Crystals of space group P31m that contain nitrogen and their elastic constant C44 and Poisson's ratio

Here we look at 10 crystals of space group P31m that contain nitrogen. For each one, PET-OMat-S calculations in UPET gave the elastic constant C44 and Poisson's ratio shown in the table.

| crystal | C44 (GPa) | Poisson's ratio |
|---|---|---|
| Al3GaB2N6 | 117.95 | 0.247 |
| In6AsN5 | 37.70 | 0.306 |
| Ga3InSb2N6 | 0.99 | 0.394 |
| Ga6AsN5 | 72.93 | 0.242 |
| AlIn5N6 | 56.14 | 0.292 |
| Sc2Ga3InN6 | 51.85 | 0.306 |
| Y3Al2InN6 | 48.06 | 0.336 |
| Al6AsN5 | 88.15 | 0.253 |
| Sc3Al2InN6 | 70.71 | 0.315 |
| Ta2Nb3WC3N3 | 139.98 | 0.287 |

The Poisson's ratio ranges from 0.242 for Ga6AsN5 up to 0.394 for Ga3InSb2N6. Compare the elastic constant C44 and Poisson's ratio columns: a higher elastic constant C44 tends to go with a lower Poisson's ratio. An exception is Ta2Nb3WC3N3: its elastic constant C44 is higher than that of Ga6AsN5 (139.98 GPa against 72.93 GPa), yet its Poisson's ratio is higher (0.287 against 0.242). Take the 6 crystals that contain indium. Their mean Poisson's ratio is 0.325, against 0.257 for the others.